The table below lists the minimum direct gaps of 12 crystals that contain phosphorus, calculated with LDA in ABINIT. The structures used here come from an earlier relaxation with r2SCAN, a different method. The mean atomic mass is not a calculated result. It follows directly from the formula.

```json
[
  {"crystal": "Ba2AuP", "structure": "Heusler", "minimum direct gap (eV)": 0.74, "mean atomic mass (u)": 125.65},
  {"crystal": "Ca2AuP", "structure": "Heusler", "minimum direct gap (eV)": 0.35, "mean atomic mass (u)": 77.03},
  {"crystal": "InP", "structure": "zinc blende", "minimum direct gap (eV)": 0.36, "mean atomic mass (u)": 72.90},
  {"crystal": "AlInAsP", "structure": "Pmn2_1", "minimum direct gap (eV)": 1.03, "mean atomic mass (u)": 61.92},
  {"crystal": "AlGa3As3P", "structure": "Cm", "minimum direct gap (eV)": 0.77, "mean atomic mass (u)": 61.49},
  {"crystal": "Al3SbAsP", "structure": "Cm", "minimum direct gap (eV)": 0.82, "mean atomic mass (u)": 51.43},
  {"crystal": "GaP", "structure": "zinc blende", "minimum direct gap (eV)": 1.61, "mean atomic mass (u)": 50.35},
  {"crystal": "Al4AsP3", "structure": "Amm2", "minimum direct gap (eV)": 1.34, "mean atomic mass (u)": 34.47},
  {"crystal": "B2AsP", "structure": "R3m", "minimum direct gap (eV)": 2.63, "mean atomic mass (u)": 31.88},
  {"crystal": "GaB3P4", "structure": "Cm", "minimum direct gap (eV)": 0.75, "mean atomic mass (u)": 28.26},
  {"crystal": "NaPF6", "structure": "Fm-3m", "minimum direct gap (eV)": 7.23, "mean atomic mass (u)": 20.99},
  {"crystal": "AlPO4", "structure": "I-4", "minimum direct gap (eV)": 5.68, "mean atomic mass (u)": 20.33}
]
```

- Crystals with a higher mean atomic mass mostly have a smaller minimum direct gap.
- GaB3P4 and AlInAsP break the rule: AlInAsP has a higher mean atomic mass (61.92 u against 28.26 u) and still a larger minimum direct gap (1.03 eV against 0.75 eV).
- Start with the extremes: the minimum direct gap is largest for NaPF6, at 7.23 eV, and smallest for Ca2AuP, at 0.35 eV.

Whether all of these crystals can be made is beyond what such calculations show, and some are only known on paper.